Maximum atomic spin moments calculated for crystals that contain iron

In this example, 10 crystals that contain iron are compared. Their maximum atomic spin moments were calculated with WC, using SIESTA 5.4.2. A different method, PBE, had been used to relax the crystal structures before these calculations were made. Unlike the other values, the mean atomic mass is not a calculated result. It is taken from the formula.

| crystal | mean atomic mass (u) | max. spin moment of an atom (μB) |
|---|---|---|
| La2ScFeO6 (R-3) | 47.5 | 3.90 |
| FeAgPt2 (P4/mmm) | 138.5 | 3.32 |
| Mn2FeNi9 (P4/mmm) | 57.8 | 3.22 |
| CrGa2Fe (P4/mmm) | 61.8 | 2.97 |
| Fe5NiPt2 (Cmmm) | 91.0 | 2.80 |
| FeCu3Sb2 (P4mm) | 81.7 | 2.79 |
| Fe5Pt2Os (Cmmm) | 107.5 | 2.72 |
| Fe5CoB6 (Amm2) | 33.6 | 1.51 |
| FeNi2SbO6 (R3) | 39.1 | 1.49 |
| ZnFe2Se4 (spinel) | 70.4 | 1.02 |

For La2ScFeO6, the maximum atomic spin moment is largest in the table, at 3.90 μB. For ZnFe2Se4, it is smallest, at 1.02 μB. A clear link between mean atomic mass and maximum atomic spin moment is not apparent in this set of crystals.